## Degree of spin polarisation near the Fermi level, maximum zone-centre phonon frequency without LO shift and net spin moment per atom for crystals that contain nickel

The table below lists the degree of spin polarisation near the Fermi level, maximum zone-centre phonon frequency without LO shift and net spin moment per atom of 10 crystals that contain nickel, calculated at the PBEsol level with the unnamed code. Unlike the other columns, the mean atomic mass is fixed by the formula and not calculated.

```json
[
  {"crystal": "CoNiS2", "structure": "R-3m", "mean atomic mass (u)": 45, "degree of spin polarisation (%)": 38.65, "max. phonon at Γ, no LO shift (cm⁻¹)": 434, "net moment per atom (μB)": 0.157},
  {"crystal": "Ni3O", "structure": "P6_322", "mean atomic mass (u)": 48, "degree of spin polarisation (%)": 4.21, "max. phonon at Γ, no LO shift (cm⁻¹)": 427, "net moment per atom (μB)": 0.229},
  {"crystal": "LiNiO2", "structure": "R-3m", "mean atomic mass (u)": 24, "degree of spin polarisation (%)": 99.94, "max. phonon at Γ, no LO shift (cm⁻¹)": 802, "net moment per atom (μB)": 0.250},
  {"crystal": "Al2FeNi5", "structure": "I4/mmm", "mean atomic mass (u)": 50, "degree of spin polarisation (%)": 69.66, "max. phonon at Γ, no LO shift (cm⁻¹)": 380, "net moment per atom (μB)": 0.476},
  {"crystal": "Ni3Pd", "structure": "P6_3/mmc", "mean atomic mass (u)": 71, "degree of spin polarisation (%)": 82.71, "max. phonon at Γ, no LO shift (cm⁻¹)": 279, "net moment per atom (μB)": 0.586},
  {"crystal": "FeNi6Pt", "structure": "P4/mmm", "mean atomic mass (u)": 75, "degree of spin polarisation (%)": 62.02, "max. phonon at Γ, no LO shift (cm⁻¹)": 292, "net moment per atom (μB)": 0.865},
  {"crystal": "MnNi2P", "structure": "Heusler", "mean atomic mass (u)": 51, "degree of spin polarisation (%)": 5.26, "max. phonon at Γ, no LO shift (cm⁻¹)": 254, "net moment per atom (μB)": 0.955},
  {"crystal": "MnZnNiRh", "structure": "Pmmm", "mean atomic mass (u)": 70, "degree of spin polarisation (%)": 47.42, "max. phonon at Γ, no LO shift (cm⁻¹)": 282, "net moment per atom (μB)": 1.042},
  {"crystal": "Fe2NiRu", "structure": "P4/mmm", "mean atomic mass (u)": 68, "degree of spin polarisation (%)": 11.21, "max. phonon at Γ, no LO shift (cm⁻¹)": 245, "net moment per atom (μB)": 1.282},
  {"crystal": "Fe5Co4Ni", "structure": "P4/mmm", "mean atomic mass (u)": 57, "degree of spin polarisation (%)": 70.55, "max. phonon at Γ, no LO shift (cm⁻¹)": 278, "net moment per atom (μB)": 2.130}
]
```

For maximum zone-centre phonon frequency without LO shift, the extremes are LiNiO2 at 802 cm⁻¹ and Fe2NiRu at 245 cm⁻¹, the former being the highest and the latter the lowest in the table. A higher maximum zone-centre phonon frequency without LO shift tends to go with a smaller net spin moment per atom, although not in every case. LiNiO2 and CoNiS2 are an exception: the maximum zone-centre phonon frequency without LO shift of LiNiO2 is higher (802 cm⁻¹ against 434 cm⁻¹), but its net spin moment per atom of 0.250 μB is larger than that of CoNiS2 (0.157 μB). Although the maximum zone-centre phonon frequency without LO shift of Ni3Pd (279 cm⁻¹) is close to that of Fe5Co4Ni (278 cm⁻¹), their net spin moments per atom differ markedly: 0.586 μB against 2.130 μB.